# Crystals with the Heusler structure that contain platinum: density of states near the Fermi level, lattice parameter a and formation energy

The table lists the density of states near the Fermi level, lattice parameter a and formation energy of 8 crystals with the Heusler structure that contain platinum, calculated with PBE in GPAW. The mean atomic mass is not a calculated result but follows from the formula.

```
crystal  DOS within 0.2 eV of the Fermi level (states/eV per atom)  a (Å)  formation energy (eV/atom)  mean atomic mass (u)
AuPt2Sn                                                       0.45   6.55                     -0.1861                   176
BeGaPt2                                                       0.46   6.02                     -0.5228                   117
Al2CoPt                                                       0.31   5.98                     -0.7433                    77
LiMg2Pt                                                       0.37   6.43                     -0.6141                    63
BePt2Si                                                       0.45   5.94                     -0.4484                   107
LiGa2Pt                                                       0.23   6.19                     -0.6159                    85
Mg2PdPt                                                       0.38   6.35                     -0.7837                    88
BePt2Ge                                                       0.51   6.07                     -0.2894                   118
```

At 6.55 Å, the lattice parameter a of AuPt2Sn is the largest in the table. At 5.94 Å, that of BePt2Si is the smallest. In this table, density of states near the Fermi level and lattice parameter a show no clear relation. Of the crystals, 3 contain beryllium. Their mean lattice parameter a is 6.01 Å, against 6.30 Å for the others.